# Point defects in crystals that contain oxygen: maximum atomic spin moment and gap between filled and empty levels

For 8 point defects in crystals that contain oxygen, we calculated the maximum atomic spin moment and gap between filled and empty levels with PBEsol, using GPAW, and collect the results here. Structural relaxation was done separately, with r2SCAN.

| crystal | crystal structure | defect | max. spin moment of an atom (μB) | gap between filled and empty levels (eV) |
|---|---|---|---|---|
| Li3BiO4 | P2/c | 4.17% F | 0.16 | 0.04 |
| Bi2O3 | P31c | Ge-doped, cell of 40 atoms | 0.18 | 0.53 |
| Ti3SnO8 | Immm | 12.5% N | 0.29 | 0.17 |
| Na2SeO4 | Fddd | Se vacancy, cell of 27 atoms | 0.91 | 1.88 |
| GeSn3O8 | Immm | N-doped, cell of 24 atoms | 0.30 | 0.68 |
| SiO2 | rutile | 6.25% H | 0.20 | 0.08 |
| Mn3O4 | I4_1/amd | 16.7% Zn | 4.23 | 0.00 |
| ZrHfTi2O8 | Pm | P-doped, cell of 24 atoms | 0.28 | 0.70 |

The largest maximum atomic spin moment in the table belongs to Mn3O4 with 16.7% Zn (4.23 μB), the smallest to Li3BiO4 with 4.17% F (0.16 μB). Here the gap between filled and empty levels does not follow the maximum atomic spin moment in any obvious way.